# Computed bulk modulus and elastic constant C13 for crystals of space group R3m

For 13 crystals of space group R3m, the bulk modulus and elastic constant C13 come from calculations with MACE-MPA-0+D3(BJ) in MACE. The table collects them.

| crystal | bulk modulus (GPa) | C13 (GPa) |
|---|---|---|
| CSO | 7.9 | 2.3 |
| Li3NbTe3Se | 15.0 | 11.7 |
| Sc2TeSe2 | 29.9 | 4.9 |
| In4SeS3 | 32.0 | 8.4 |
| Zn2Cd2Te3Se | 45.1 | 29.1 |
| CaMgPI | 47.6 | 26.1 |
| In5Sb2AsP2 | 53.3 | 35.1 |
| MgZn4S5 | 73.0 | 45.1 |
| Ga3BP4 | 95.2 | 56.5 |
| MgZn2CdO4 | 117.0 | 83.5 |
| ScAgPt3O8 | 145.0 | 101.3 |
| Zn2Ga2CdO6 | 146.4 | 102.9 |
| ZnSnO3 | 162.7 | 137.6 |

In general, a higher bulk modulus goes with a higher elastic constant C13. Sc2TeSe2 and Li3NbTe3Se break the tendency. With 29.9 GPa, Sc2TeSe2 has a higher bulk modulus than Li3NbTe3Se, which has 15.0 GPa. Yet the elastic constant C13 of Sc2TeSe2, 4.9 GPa, is lower than that of Li3NbTe3Se, 11.7 GPa.

The bulk modulus ranges from 7.9 GPa for CSO to 162.7 GPa for ZnSnO3. Of the crystals in the table, 5 contain oxygen. They average 115.8 GPa in bulk modulus. The remaining crystals average 48.9 GPa.